Debye temperature, density and bulk modulus calculated for elemental crystals

The table below gives Debye temperature, density and bulk modulus for 11 elemental crystals. All values were obtained from CHGNet 0.3.0 calculations carried out in the chgnet package.

\begin{tabular}{lrrrr}
\hline
crystal & structure & elastic Debye temperature (K) & density (g/cm³) & bulk modulus (GPa) \\
\hline
Al & fcc & 246.70 & 2.71 & 51 \\
Ta & bcc & 164.57 & 16.36 & 195 \\
Si & diamond & 518.67 & 2.29 & 70 \\
Ir & fcc & 257.46 & 21.92 & 350 \\
Ni & hcp & 448.44 & 9.08 & 224 \\
Al & P6\_3/mmc & 267.40 & 2.70 & 53 \\
Nb & bcc & 138.45 & 8.35 & 132 \\
Si & R-3 & 272.02 & 2.52 & 33 \\
Fe & bcc & 265.95 & 8.04 & 109 \\
W & bcc & 224.74 & 18.89 & 264 \\
Pt & R-3m & 148.34 & 20.61 & 228 \\
\hline
\end{tabular}

Of all entries, Ir shows the highest bulk modulus and Si (R-3) the lowest, at 350 GPa and 33 GPa respectively. A higher bulk modulus is mostly accompanied by a higher density in this set, though not in every case. An example that departs from the trend is Si (diamond). Its bulk modulus of 70 GPa lies above the 51 GPa of Al (fcc), yet its density is lower: 2.29 g/cm³ against 2.71 g/cm³.